## Crystals that contain oxygen: calculated effective electron mass, effective hole mass and band gap

We consider 8 crystals that contain oxygen. Their effective electron mass, effective hole mass and band gap were calculated at the PBE level with GPAW and are listed in the table. The calculations start from structures that had been relaxed with r2SCAN. Unlike the other columns, the mean atomic mass is fixed by the formula and was not calculated.

```
crystal             electron mass (mₑ)  hole mass (mₑ)  band gap (eV)  mean atomic mass (u)
ZrHfTiPb3O9 (P3m1)                 1.5             0.7            2.8                  72.2
Sr3HfPb2O9 (Cmmm)                  0.2             1.3            0.8                  66.6
Ba2TiSnO6 (P4/mmm)                 0.4             1.1            2.5                  53.7
LaLuAl2O6 (Pm)                     0.5             1.7            2.2                  46.4
ZnGeO3 (R3c)                       0.2             2.4            1.8                  37.2
NaBrO3 (R3m)                       0.6             1.0            3.5                  30.2
SrMgC2O6 (Pmc2_1)                  1.9             2.4            4.3                  23.2
P2O5 (Fdd2)                        0.6             4.4            5.7                  20.3
```

The band gap and the effective electron mass broadly rise together: a larger band gap usually goes with a larger effective electron mass. An example that departs from the trend is P2O5. Its band gap of 5.7 eV lies above the 2.8 eV of ZrHfTiPb3O9, yet its effective electron mass is smaller: 0.6 mₑ against 1.5 mₑ. With PBE, calculated band gaps usually fall below the measured values. Calculations of this kind do not show whether all of these crystals can be made, and some of them exist only on paper.